# Crystals that contain yttrium: density of states near the Fermi level, band gap and volume per atom

For 7 crystals that contain yttrium, we calculated the density of states near the Fermi level, band gap and volume per atom with PBE, using Quantum ESPRESSO 7.5. The results are collected in the table that follows. The mean atomic mass in the table is not a result of the calculations. It follows directly from the chemical formula.

| crystal | mean atomic mass (u) | DOS within 0.2 eV of the Fermi level (states/eV per atom) | band gap (eV) | volume per atom (Å³) |
|---|---|---|---|---|
| YPt3 (Cu3Au type) | 169 | 0.7 | 0.0 | 17.5 |
| YSe (rock salt) | 84 | 0.5 | 0.0 | 24.0 |
| YPd2Sb2 (P4/nmm) | 109 | 0.5 | 0.0 | 22.6 |
| YZrS2 (R-3m) | 61 | 0.5 | 0.0 | 19.4 |
| YTi3N4 (Pm-3m) | 36 | 0.4 | 0.0 | 10.9 |
| YBe2BrN2 (P-6m2) | 36 | 0.3 | 0.0 | 12.5 |
| YNi2P2 (I4/mmm) | 54 | 0.3 | 0.0 | 14.2 |

The volume per atom and the mean atomic mass are broadly linked, in that crystals with a larger volume per atom mostly show a higher mean atomic mass. The tendency does not hold everywhere. Compared with YPt3, YSe has a larger volume per atom (24.0 Å³ against 17.5 Å³) but a lower mean atomic mass (84 u against 169 u). Of all the crystals in the table, YSe has the largest volume per atom, at 24.0 Å³, and YTi3N4 has the smallest, at 10.9 Å³. Band gaps from PBE generally fall short of the measured ones. As a rule, PBE overestimates volumes slightly, which makes the calculated densities slightly too low.